For 12 crystals that contain tellurium, the maximum zone-centre phonon frequency without LO shift and minimum optical phonon frequency below were calculated with PET-OMat-S in UPET.

| crystal | max. phonon at Γ, no LO shift (cm⁻¹) | min. optical phonon at Γ (cm⁻¹) |
|---|---|---|
| RhTe2 (CdI2 type) | 184 | 104 |
| MgZn2HgTe4 (P-4m2) | 270 | 29 |
| Mg2Zn2TeSe3 (R3m) | 322 | 34 |
| Hg4Te2SeS (P3m1) | 221 | 17 |
| AlGaTe3 (Imma) | 302 | -144 |
| NaLiTe2 (P6_3/mmc) | 180 | -30 |
| SmPTe (P4/nmm) | 259 | -206 |
| Hg2Sn2TeSe3 (Pmmm) | 120 | -46 |
| BiSbTe2Se (Cm) | 172 | 31 |
| Zr2Pb3Te7 (I4/mmm) | 223 | -72 |
| Sn2Pb2TeS3 (Pmmm) | 188 | -111 |
| GaIn3Te2Se2 (F222) | 205 | -50 |

The minimum optical phonon frequency does not follow the maximum zone-centre phonon frequency without LO shift in any clear way here. The highest minimum optical phonon frequency belongs to RhTe2, the lowest to SmPTe.

A negative frequency in the table denotes an imaginary mode, so the structure is not stable in this form.